### Crystals that contain mercury: band gap and effective electron mass

This section reports band gap and effective electron mass of 11 crystals that contain mercury, computed with PBE in SIESTA 5.4.2. All calculations used geometries relaxed beforehand with r2SCAN. Mean atomic masses in the table are derived from the formulae, not from the calculations. Not all of these crystals are known to be obtainable, and calculations of this kind cannot settle this. Some exist only on paper.

```
crystal         structure  mean atomic mass (u)  band gap (eV)  electron mass (mₑ)
AgHgAsS3               Cc                    80           1.33                0.61
Ga2HgSe4              I-4                    94           1.18                0.12
Ga3InHg2Se8            C2                    97           1.04                0.12
GaInHgSe4             I-4                   100           0.99                0.11
AgHgAsTe3              Cc                   128           0.90                0.33
GaIn3Hg2Se8            C2                   103           0.88                0.11
In2HgSe4              I-4                   107           0.81                0.10
MgCd3HgSe5             Cm                    96           0.65                0.07
MgZnCd6Hg2Se10         P1                    98           0.53                0.06
Cd2HgSeS2              Cm                    95           0.51                0.06
ZnCd3HgSe5             Cm                   100           0.41                0.04
```

- The band gap ranges from 0.41 eV for ZnCd3HgSe5 to 1.33 eV for AgHgAsS3.
- A larger effective electron mass mostly goes with a larger band gap in this set.
- AgHgAsTe3 and Ga2HgSe4 do not follow this tendency. AgHgAsTe3 has the larger effective electron mass (0.33 mₑ against 0.12 mₑ), but its band gap (0.90 eV) is smaller than that of Ga2HgSe4 (1.18 eV).
- A mean band gap of 0.53 eV is found for the 4 crystals that contain cadmium, and one of 1.02 eV for the rest.